# Calculated substitution energy, distance to the site's neighbours, maximum gap near the Fermi level and change in volume per atom for lead-doped crystals

Using the unnamed code at the LDA level, we computed the substitution energy, distance to the site's neighbours, maximum gap near the Fermi level and change in volume per atom of 6 lead-doped crystals. The table collects these results.

```
crystal	crystal structure	defect	substitution energy (eV)	mean distance to neighbours (Å)	max. gap near the Fermi level (eV)	change in volume (%)
BaTiO3	Amm2	Pb-doped, cell of 40 atoms	4.46	2.7876	2.102	-0.254
Ti2NbVO8	Cm	Pb-doped, cell of 36 atoms	5.81	2.4043	1.135	3.828
Sc2InN3	P-3m1	Pb-doped, +3% biaxial strain in the (0001) plane, cell of 24 atoms	2.41	2.3996	0.548	1.567
ScAlGaInO6	R3	Pb-doped, cell of 40 atoms	7.61	2.3010	1.512	1.435
LaYAl2O6	R32	Pb-doped, cell of 40 atoms	9.34	2.1993	2.201	5.929
Ga2InN3	P3m1	Pb-doped, cell of 36 atoms	2.22	2.1622	0.353	1.028
```

- The maximum gap near the Fermi level is largest for Pb-doped LaYAl2O6, at 2.201 eV, and smallest for Pb-doped Ga2InN3, at 0.353 eV.
- Crystals with a larger maximum gap near the Fermi level mostly have a higher substitution energy as well, although this is a tendency rather than a strict rule.
- The tendency does not hold for Pb-doped BaTiO3 and Pb-doped Ti2NbVO8. The maximum gap near the Fermi level of Pb-doped BaTiO3 is larger, 2.102 eV against 1.135 eV, but its substitution energy, 4.46 eV, is lower than that of Pb-doped Ti2NbVO8, 5.81 eV.
- Among the crystals that contain indium, 3 in number, the maximum gap near the Fermi level averages 0.804 eV. The other crystals average 1.813 eV.

Each defect is neutral, and its energy is taken with the pure elements as the source and sink of atoms.